# Table of mean nearest-neighbour distance, minimum optical phonon frequency and maximum zone-centre phonon frequency without LO shift for crystals that contain sulfur

The table below lists mean nearest-neighbour distance, minimum optical phonon frequency and maximum zone-centre phonon frequency without LO shift for 10 crystals that contain sulfur. All values were calculated with rev-vdW-DF2 in CP2K.

| crystal | mean nearest-neighbour distance (Å) | min. optical phonon at Γ (cm⁻¹) | max. phonon at Γ, no LO shift (cm⁻¹) |
|---|---|---|---|
| ZrSeS (P3m1) | 2.62 | 112.94 | 305.92 |
| ZrPtSe2S2 (P-3m1) | 2.56 | 28.85 | 322.16 |
| PtS (P4_2/mmc) | 2.33 | 104.14 | 468.91 |
| WS2 (P6_3mc) | 2.43 | 24.88 | 381.19 |
| SiS2 (Ibam) | 2.15 | 85.19 | 602.06 |
| Bi2Te2S (R-3m) | 3.06 | 39.00 | 190.50 |
| Zn2TeS (R3m) | 2.44 | 58.79 | 290.31 |
| Bi2S3 (R-3m) | 2.82 | 45.31 | 258.96 |
| SrSnS3 (R3m) | 2.80 | 54.65 | 272.81 |
| TiS3 (P2_1/m) | 2.26 | 67.60 | 538.99 |

Crystals with a higher maximum zone-centre phonon frequency without LO shift mostly have a smaller mean nearest-neighbour distance. It is a tendency, not a strict rule. ZrSeS is one case that doesn't fit. Its maximum zone-centre phonon frequency without LO shift of 305.92 cm⁻¹ is higher than the 290.31 cm⁻¹ of Zn2TeS. Its mean nearest-neighbour distance of 2.62 Å is larger than the 2.44 Å of Zn2TeS. For mean nearest-neighbour distance, Bi2Te2S is at the top with 3.06 Å. SiS2 is at the bottom with 2.15 Å.